### Crystals that contain germanium: minimum direct gaps

This file holds minimum direct gaps for 10 crystals that contain germanium. The values come from PBE0@PBE calculations run in GPAW. The structures used here come from an earlier relaxation with r2SCAN. Note on mean atomic mass: it is derived from the formula alone.

| crystal | minimum direct gap (eV) | mean atomic mass (u) |
|---|---|---|
| Os2Ge3 (P-4c2) | 2.017 | 119.67 |
| CaGaGeH (P3m1) | 2.237 | 45.86 |
| ZnGeP2 (I-42d) | 2.675 | 49.99 |
| MgGeO2 (R-3m) | 3.139 | 32.23 |
| Zr3GeO8 (Pmmm) | 3.868 | 39.52 |
| Hf2GeO6 (P-3m1) | 4.640 | 58.40 |
| Ba2ZnGe2O7 (P-42_1m) | 5.973 | 49.77 |
| Si2GeSnO8 (C2) | 6.119 | 31.29 |
| GeO2 (I-42d) | 6.769 | 34.88 |
| Mg2SiGeO6 (R3) | 7.563 | 24.53 |

The largest minimum direct gap belongs to Mg2SiGeO6 (7.563 eV). The smallest minimum direct gap belongs to Os2Ge3 (2.017 eV). As a rule of thumb, a higher mean atomic mass comes with a smaller minimum direct gap in this table. Some crystals do not follow it. One exception is Hf2GeO6. It has a higher mean atomic mass than CaGaGeH (58.40 u against 45.86 u), but its minimum direct gap is larger (4.640 eV against 2.237 eV).